**Table of calculated density and volume per atom: crystals that contain germanium**

We calculate the density and volume per atom of 11 crystals that contain germanium with r2SCAN, using the unnamed code, and collect the values in the table below. We take the mean atomic mass from the formula, not from the calculations.

```json
[
  {"crystal": "Ge2Sn (P-3m1)", "density (g/cm³)": 5.4, "volume per atom (Å³)": 27.0, "mean atomic mass (u)": 88.0},
  {"crystal": "ZrGe (Pnma)", "density (g/cm³)": 7.2, "volume per atom (Å³)": 18.8, "mean atomic mass (u)": 81.9},
  {"crystal": "GeC2N4 (Pm)", "density (g/cm³)": 4.6, "volume per atom (Å³)": 7.9, "mean atomic mass (u)": 21.8},
  {"crystal": "CaPd2Ge2 (I4/mmm)", "density (g/cm³)": 7.0, "volume per atom (Å³)": 18.8, "mean atomic mass (u)": 79.6},
  {"crystal": "Ge2SiN4 (Pm)", "density (g/cm³)": 4.7, "volume per atom (Å³)": 11.7, "mean atomic mass (u)": 32.8},
  {"crystal": "GeS (Pnma)", "density (g/cm³)": 3.9, "volume per atom (Å³)": 22.1, "mean atomic mass (u)": 52.3},
  {"crystal": "Si2Ge (antifluorite)", "density (g/cm³)": 3.8, "volume per atom (Å³)": 18.6, "mean atomic mass (u)": 42.9},
  {"crystal": "WGe2 (Fm-3m)", "density (g/cm³)": 9.7, "volume per atom (Å³)": 18.7, "mean atomic mass (u)": 109.7},
  {"crystal": "Si3Ge (P-4m2)", "density (g/cm³)": 3.1, "volume per atom (Å³)": 20.7, "mean atomic mass (u)": 39.2},
  {"crystal": "GeBr (CsCl type)", "density (g/cm³)": 5.4, "volume per atom (Å³)": 23.4, "mean atomic mass (u)": 76.3},
  {"crystal": "CdGeAs2 (chalcopyrite)", "density (g/cm³)": 5.5, "volume per atom (Å³)": 25.3, "mean atomic mass (u)": 83.7}
]
```

Of all entries, WGe2 reaches the highest density (9.7 g/cm³), while Si3Ge shows the lowest (3.1 g/cm³). Crystals with a higher mean atomic mass mostly have a higher density as well. The tendency does not hold between Ge2Sn and CaPd2Ge2: the mean atomic mass is 88.0 u for Ge2Sn and 79.6 u for CaPd2Ge2, but the density is 5.4 g/cm³ for Ge2Sn and 7.0 g/cm³ for CaPd2Ge2, so Ge2Sn has the lower density. Although Ge2Sn has the heavier atoms, it has the lower density. The reason is the volume per atom: 27.0 Å³ for Ge2Sn against 18.8 Å³ for CaPd2Ge2. The extra room more than offsets the extra mass. GeS and Ge2SiN4 also depart from the tendency: GeS has the higher mean atomic mass (52.3 u against 32.8 u), yet its density is lower (3.9 g/cm³ against 4.7 g/cm³). GeS is less dense than Ge2SiN4 even though its atoms are heavier on average. They occupy more space (22.1 Å³ per atom against 11.7 Å³), and that explains the result.